The table lists effective hole mass and band gap for 9 crystals that contain sulfur. All values were calculated at the LAK level with VASP 6.6.1. The geometries come from an earlier relaxation with PBEsol.

```
crystal	structure	hole mass (mₑ)	band gap (eV)
Au3AsS3	R3c	0.86	1.8
Mn3Se2S	C2/m	0.35	1.6
Zn5SeS4	R3m	0.48	2.7
PbSO3	P2_1/m	2.34	4.0
Si2Se3S	C2	1.00	3.0
ZnCd5SeS5	P3m1	0.51	1.7
TlAg2PS4	I-42m	0.53	2.1
MgCd5SeS5	P3m1	0.53	1.9
Li6Sb2Se3S3	P1	0.99	2.4
```

Of all entries, PbSO3 has the largest effective hole mass, 2.34 mₑ. Mn3Se2S has the smallest one, 0.35 mₑ. On the whole, the effective hole mass is larger in crystals whose band gap is larger.

The tendency does not hold for Zn5SeS4 compared with Au3AsS3. Zn5SeS4 has the larger band gap, 2.7 eV against 1.8 eV. Its effective hole mass of 0.48 mₑ is still smaller than the 0.86 mₑ of Au3AsS3. The 6 crystals that contain selenium have a mean effective hole mass of 0.64 mₑ. The others average 1.24 mₑ.